The entries of the following table give the transverse speed of sound, shear modulus and mean nearest-neighbour distance of 15 crystals that contain phosphorus, as computed with MACE-MPA-0 in MACE 0.3.16.

| crystal | structure | transverse speed of sound (km/s) | shear modulus (GPa) | mean nearest-neighbour distance (Å) |
|---|---|---|---|---|
| In3As2P | Imm2 | 2.2 | 24 | 2.6113 |
| WPO5 | P4/nmm | 3.0 | 52 | 1.6327 |
| Nb2AsP3 | Cm | 3.6 | 77 | 2.4984 |
| AlGa3PN3 | P3m1 | 3.7 | 65 | 2.0015 |
| In3AsP2 | I-4m2 | 2.3 | 26 | 2.6053 |
| Al5SbAs2P2 | I-4m2 | 3.3 | 37 | 2.4436 |
| Cu3PTe4 | I-42m | 1.7 | 16 | 2.5677 |
| KAg2PS4 | I-42m | 1.8 | 12 | 2.3406 |
| Ga2In4As5P | Cm | 2.2 | 25 | 2.5324 |
| Al2Ga2InP5 | Cm | 3.4 | 41 | 2.3983 |
| AlGaInP3 | Imm2 | 3.3 | 40 | 2.4256 |
| GaB2PN2 | I-4m2 | 4.6 | 91 | 1.7650 |
| CaRu2AsP | I4mm | 2.7 | 50 | 2.5212 |
| Ti3CuAgP6TeO24 | R3 | 3.1 | 32 | 1.6386 |
| AlP | rock salt | 4.2 | 51 | 2.5326 |

Of the crystals listed, GaB2PN2 has the highest transverse speed of sound (4.6 km/s), while the lowest transverse speed of sound belongs to Cu3PTe4 (1.7 km/s). Sorting the crystals by shear modulus reveals a general tendency for the transverse speed of sound to be higher where the shear modulus is higher. A counterexample is provided by WPO5, whose shear modulus of 52 GPa is higher than the 41 GPa of Al2Ga2InP5, while its transverse speed of sound of 3.0 km/s is lower than that of Al2Ga2InP5, which is 3.4 km/s. Another such case concerns CaRu2AsP and Al5SbAs2P2. Of the two, CaRu2AsP has the higher shear modulus, 50 GPa as opposed to 37 GPa. Even so, its transverse speed of sound is lower, with 2.7 km/s for CaRu2AsP and 3.3 km/s for Al5SbAs2P2. For CaRu2AsP and AlP, the shear modulus takes almost the same value (50 GPa and 51 GPa), whereas the transverse speed of sound clearly does not (2.7 km/s and 4.2 km/s).